For 11 crystals that contain carbon, the c-axis Drude plasma energy and c-axis phonon-limited resistivity at 300 K were calculated with r2SCAN in the unnamed plane-wave code and are given below. Synthesisability is outside the scope of these calculations, and some entries are hypothetical.

| crystal | structure | c-axis Drude plasma energy (eV) | c-axis phonon-limited resistivity at 300 K (μΩ cm) |
|---|---|---|---|
| WMoC | P3m1 | 7.789 | 10.0 |
| ZrHfCN | R3m | 6.399 | 12.7 |
| HfTiCN | R3m | 6.111 | 14.2 |
| WMoGeC | P3m1 | 5.072 | 14.8 |
| WMoSiC | P3m1 | 4.824 | 15.0 |
| TaNb2WC2 | P3m1 | 4.733 | 18.1 |
| V2GaC | R-3m | 4.154 | 24.6 |
| HfNb2C3 | P-3m1 | 4.762 | 30.7 |
| VMoSiC | P3m1 | 3.461 | 78.3 |
| Zr3C2 | P-3m1 | 2.446 | 85.0 |
| TaNb2CN2 | P3m1 | 1.712 | 95.9 |

Across the table, the c-axis phonon-limited resistivity at 300 K largely falls as the c-axis Drude plasma energy rises. HfNb2C3 has a higher c-axis Drude plasma energy than TaNb2WC2, 4.762 eV against 4.733 eV, but a higher c-axis phonon-limited resistivity at 300 K, 30.7 μΩ cm against 18.1 μΩ cm. This runs against the trend. Splitting the table into the 4 crystals that contain tungsten and the rest gives mean c-axis phonon-limited resistivities at 300 K of 14.5 μΩ cm and 48.8 μΩ cm. TaNb2CN2 has the highest c-axis phonon-limited resistivity at 300 K in the table (95.9 μΩ cm), and WMoC has the lowest c-axis phonon-limited resistivity at 300 K (10.0 μΩ cm).